In the table, 17 crystals of space group P2_1/c are listed together with their band gaps, obtained from PBE calculations performed in CP2K. All structures were relaxed beforehand with PBEsol, and these geometries were kept for the present calculations. The mean atomic mass listed for each crystal is fixed by its formula rather than computed.

```
crystal,band gap (eV),mean atomic mass (u)
TiO2,2.2,26.62
OsSbSe,1.2,130.32
NbNO,1.6,40.97
Sr2CaWO6,3.2,49.52
NiPtGe2,0.0,99.76
CoAs2,0.2,69.59
SiGeO4,3.0,27.45
LiYO2,4.4,31.96
SrSc2ZrO6,3.1,36.48
MgSc2ZrO6,3.8,30.14
CaSc2ZrO6,3.3,31.72
TiWO4,0.0,49.28
CaMgO4,3.6,21.40
BaSc2ZrO6,3.3,41.45
TaInSe2S2,0.0,86.31
MgPdTe4,0.0,106.85
CuP2,0.8,41.83
```

No steady trend of the band gap is observed on going down the group in MgSc2ZrO6 3.8 eV, CaSc2ZrO6 3.3 eV, SrSc2ZrO6 3.1 eV, BaSc2ZrO6 3.3 eV. When the crystals are compared in pairs, the one with the higher mean atomic mass usually has the smaller band gap. A counterexample is OsSbSe, whose mean atomic mass (130.32 u) is higher than that of TiWO4 (49.28 u) but whose band gap (1.2 eV) is larger than the value for TiWO4 (0.0 eV). A further exception is found for BaSc2ZrO6 and TiO2: BaSc2ZrO6 has the higher mean atomic mass (41.45 u against 26.62 u), yet its band gap is larger than that of TiO2 (3.3 eV against 2.2 eV).